Density of states near the Fermi level and change in volume per atom of point defects in crystals that contain nitrogen: calculated values

For each of 10 point defects in crystals that contain nitrogen, the table gives the density of states near the Fermi level and change in volume per atom as calculated with LDA in the unnamed plane-wave code.

\begin{tabular}{lrrrr}
\hline
crystal & crystal structure & defect & DOS within 0.4 eV of the Fermi level (states/eV per atom) & change in volume (\%) \\
\hline
Nb2CN & R-3m & Zr-doped, cell of 28 atoms & 0.33 & 0.79 \\
Hf3MoN4 & Pmn2\_1 & 16.7\% Nb & 0.35 & -1.22 \\
B7P2N5 & R3m & 14.3\% Si & 0.12 & 7.07 \\
Zr3HfTiN5 & R3m & Nb-doped, cell of 40 atoms & 0.33 & -0.41 \\
Ga5AsP2N2 & R3m & O-doped, cell of 30 atoms & 0.11 & 2.09 \\
WMo3N4 & P3m1 & 4.17\% O & 0.41 & 0.21 \\
MoN & P6\_3/mmc & Nb-doped, cell of 32 atoms & 0.37 & 0.49 \\
Ta2W2CN3 & Cmm2 & Hf-doped, cell of 32 atoms & 0.13 & 0.83 \\
NbN & WC type & 12.5\% Zn & 0.41 & -0.66 \\
Ti6C5N & C2/m & S-doped, cell of 36 atoms & 0.24 & 2.59 \\
\hline
\end{tabular}

The largest change in volume per atom in the table belongs to B7P2N5 with 14.3% Si (7.07 %), the smallest to Hf3MoN4 with 16.7% Nb (−1.22 %). Where the density of states near the Fermi level is higher, the change in volume per atom is mostly smaller.

Against this trend, WMo3N4 with 4.17% O has a change in volume per atom of 0.21 %, which is larger than the −1.22 % of Hf3MoN4 with 16.7% Nb, although its density of states near the Fermi level of 0.41 states/eV per atom is higher than the 0.35 states/eV per atom of Hf3MoN4 with 16.7% Nb. Nb-doped MoN and Nb-doped Zr3HfTiN5 likewise do not follow the tendency. With 0.37 states/eV per atom against 0.33 states/eV per atom, Nb-doped MoN has the higher density of states near the Fermi level, while its change in volume per atom, 0.49 %, is larger than the −0.41 % of Nb-doped Zr3HfTiN5.